I ran LDA calculations in SIESTA 5.4.2 on 14 crystals of two elements to get their densities of states near the Fermi level. The table gives the results. I used structures relaxed with PBEsol as input for these calculations. Mean atomic masses follow from the formulas and are given here only for comparison.

| crystal | structure | DOS within 0.2 eV of the Fermi level (states/eV per atom) | mean atomic mass (u) |
|---|---|---|---|
| YIr2 | cubic Laves | 0.58 | 157.8 |
| MgRu2 | cubic Laves | 1.68 | 75.5 |
| Al7Pt | Pmmm | 0.33 | 48.0 |
| Al7Rh | Pmmm | 0.32 | 36.5 |
| ZrSi | Cmcm | 0.27 | 59.7 |
| PtRh7 | Fmm2 | 1.69 | 114.4 |
| WMo5 | P2/m | 0.59 | 110.6 |
| TiAl3 | I4/mmm | 0.44 | 32.2 |
| Nb7W | I4/mmm | 1.25 | 104.3 |
| Ni2Ir3 | C2/m | 1.37 | 138.8 |
| AlCu | R-3m | 0.30 | 45.3 |
| VGe2 | P6_222 | 0.63 | 65.4 |
| OsO2 | rutile | 0.54 | 74.1 |
| AgPt | P4/mmm | 0.68 | 151.5 |

In this set the density of states near the Fermi level is lowest for ZrSi (0.27 states/eV per atom) and highest for PtRh7 (1.69 states/eV per atom). I see the mean atomic mass and the density of states near the Fermi level rising together in most cases: a crystal with a higher mean atomic mass usually has a higher density of states near the Fermi level. An exception I find is YIr2, whose mean atomic mass (157.8 u) is higher than that of MgRu2 (75.5 u) while its density of states near the Fermi level (0.58 states/eV per atom) is lower than that of MgRu2 (1.68 states/eV per atom). ZrSi and TiAl3 are another exception: ZrSi has the higher mean atomic mass (59.7 u against 32.2 u), yet its density of states near the Fermi level is lower (0.27 states/eV per atom against 0.44 states/eV per atom). A similar mean atomic mass does not mean a similar density of states near the Fermi level here: MgRu2 has 75.5 u and 1.68 states/eV per atom, OsO2 has 74.1 u and 0.54 states/eV per atom.